# Change in volume per atom and distance to the site's neighbours of point defects in crystals that contain niobium

The table lists change in volume per atom and distance to the site's neighbours for 11 point defects in crystals that contain niobium, calculated with PET-OMat-S in UPET 0.3.1.

```
crystal,crystal structure,defect,change in volume (%),mean distance to neighbours (Å)
Ta3Nb3C2N4,Pm,8.33% O,0.0,2.19
TaNbSi2C4,P3m1,"In-doped, cell of 32 atoms",2.8,2.21
Ta3Nb2C5,R-3m,16.7% Hf,0.6,2.27
Ta2NbC3,Immm,"S-doped, cell of 30 atoms",3.1,2.48
Ta3Nb2N5,Amm2,20% S,8.6,2.49
KNbO3,Amm2,"Cl-doped, cell of 40 atoms",3.0,2.56
Ta2Nb4AsP5,Imm2,12.5% Zr,1.1,2.60
TaNbAsP,Cm,"25% Zr, −0.75% biaxial strain in the (010) plane",1.1,2.64
TiNbAl5Cu,P4/mmm,"Ta-doped, cell of 32 atoms",0.1,2.85
NbRu2Mo,P4/mmm,"Zr-doped, cell of 32 atoms",0.7,2.93
Ti7Nb3Si6,P-62m,"Zr-doped, cell of 32 atoms",1.0,3.06
```

For these crystals, change in volume per atom and distance to the site's neighbours are not related in any evident way. The change in volume per atom of Ta3Nb2N5 with 20% S, 8.6 %, is the largest in the table. That of Ta3Nb3C2N4 with 8.33% O, 0.0 %, is the smallest.